## Computed electron affinity, minimum direct gap and ionisation energy of films with (010) faces

We calculated the electron affinity, minimum direct gap and ionisation energy of 12 films with (010) faces with LDA in CP2K 2026.2. The table reports the results. A separate relaxation with PBEsol supplied the crystal structures.

```
crystal             crystal structure                    film  electron affinity (eV)  minimum direct gap (eV)  ionisation energy (eV)
B2AsN(010)                       C2/m                   6.6 Å                    4.81                    0.450                    5.17
Al2In2AsN3(010)                    Cm                   7.0 Å                    4.51                    0.907                    5.39
Cu2BrCl(010)                   Pmc2_1                  19.8 Å                    4.48                    0.697                    5.18
GaCuSeS(010)                       Cc                  15.4 Å                    4.43                    0.820                    5.25
Ga10Hg5Te4Se6(010)                  –  9 Å, Te at the surface                    4.42                    0.448                    4.87
Ge5Te2Se2S(010)                    Cm                   8.0 Å                    4.22                    0.785                    4.93
TiO2(010)                      P2_1/c                   7.3 Å                    4.21                    1.816                    6.01
Ag2Te(010)                     P2_1/c                   4.4 Å                    4.21                    0.249                    4.46
Ga3AlN4(010)                       Cm                   7.9 Å                    4.16                    1.935                    6.10
Ga3In2As3P2(010)                 Imm2                   4.1 Å                    3.99                    1.078                    5.07
Cd3HgTe4(010)                      Cm                   4.6 Å                    3.42                    2.211                    5.63
AlBN2(010)                     Pmc2_1                  15.0 Å                    3.37                    2.161                    5.44
```

The minimum direct gap ranges from 0.249 eV for Ag2Te(010) to 2.211 eV for Cd3HgTe4(010). Where the minimum direct gap is larger, the ionisation energy is usually higher too. The tendency does not hold for Ge5Te2Se2S(010) and B2AsN(010). Although the minimum direct gap is larger for Ge5Te2Se2S(010), at 0.785 eV compared with 0.450 eV, its ionisation energy of 4.93 eV is lower than the 5.17 eV of B2AsN(010). Of the crystals in the table, 3 contain aluminium. Their minimum direct gap averages 1.668 eV, against 0.950 eV for the others.